Table: ionisation energy and minimum direct gap for films that contain phosphorus

Here I collect 9 films that contain phosphorus together with their ionisation energy and minimum direct gap. All values come from my own r2SCAN calculations in GPAW.

\begin{tabular}{lrrrr}
\hline
crystal & crystal structure & film & ionisation energy (eV) & minimum direct gap (eV) \\
\hline
Cd2PCl(11-20) & R3m & 4.3 Å & 5.851 & 2.72 \\
Al2In3As3P2(010) & Cm & 4.1 Å & 5.693 & 2.31 \\
Al3As2P(100) & I-4m2 & 8.0 Å & 5.732 & 2.00 \\
AlInAsP(11-20) & P3m1 & 6.2 Å & 5.708 & 1.69 \\
In3SbAsP(010) & Imm2 & 4.4 Å & 4.971 & 1.26 \\
In3AsPN(010) & Cm & 8.1 Å & 5.325 & 1.16 \\
In2AsP(11-20) & R3m & 6.3 Å & 5.274 & 1.12 \\
In3AsP2(010) & Imm2 & 18.9 Å & 5.241 & 1.00 \\
OsP2(010) & Pnnm & 14.7 Å & 5.598 & 0.79 \\
\hline
\end{tabular}

The minimum direct gap ranges from 0.79 eV for OsP2(010) up to 2.72 eV for Cd2PCl(11-20). If I compare two crystals from the table, the one with the higher ionisation energy more often than not has the larger minimum direct gap. I would point to OsP2(010) and In3SbAsP(010) as a case that goes against this. Although OsP2(010) has the higher ionisation energy (5.598 eV, compared with 4.971 eV), its minimum direct gap (0.79 eV) is smaller than that of In3SbAsP(010) (1.26 eV).